This table holds elastic constant C12, shear modulus and elastic constant C13 of 13 crystals of three elements, all worked out by calculation in CP2K 2026.2 with PBE+D4.

| crystal | structure | C12 (GPa) | shear modulus (GPa) | C13 (GPa) |
|---|---|---|---|---|
| Al2SbP | P-4m2 | 26.7 | 37.7 | 49.9 |
| GaInS2 | P-6m2 | 28.5 | 21.5 | 15.0 |
| Al2SbAs | P-4m2 | 24.5 | 35.1 | 46.2 |
| Al2InAs3 | P3m1 | 42.1 | 34.9 | 35.3 |
| In2SeS | P-6m2 | 24.9 | 17.1 | 14.9 |
| GaInN2 | P3m1 | 101.3 | 69.1 | 87.6 |
| Zn2SeS | P-4m2 | 33.9 | 30.0 | 57.8 |
| GaBP2 | R3m | 45.1 | 83.6 | 46.6 |
| KBiO2 | R-3m | 47.5 | 39.2 | 40.4 |
| Al2GaAs3 | P3m1 | 43.8 | 41.8 | 36.2 |
| Ga2TeSe | P-6m2 | 16.6 | 18.8 | 15.9 |
| BiSbSe3 | R3m | 25.2 | 26.8 | 27.3 |
| InSbSe3 | R3m | 35.4 | 18.4 | 23.6 |

The lowest shear modulus is that of In2SeS, 17.1 GPa. The highest is that of GaBP2, 83.6 GPa. As a rule, though with exceptions, a crystal with a higher elastic constant C13 here also has a higher shear modulus. Zn2SeS goes against this. Its elastic constant C13 is higher than that of Al2GaAs3 (57.8 GPa against 36.2 GPa), yet its shear modulus is lower (30.0 GPa against 41.8 GPa). Taking the 5 crystals that contain selenium, the shear modulus averages 22.2 GPa, against 45.4 GPa for the remainder.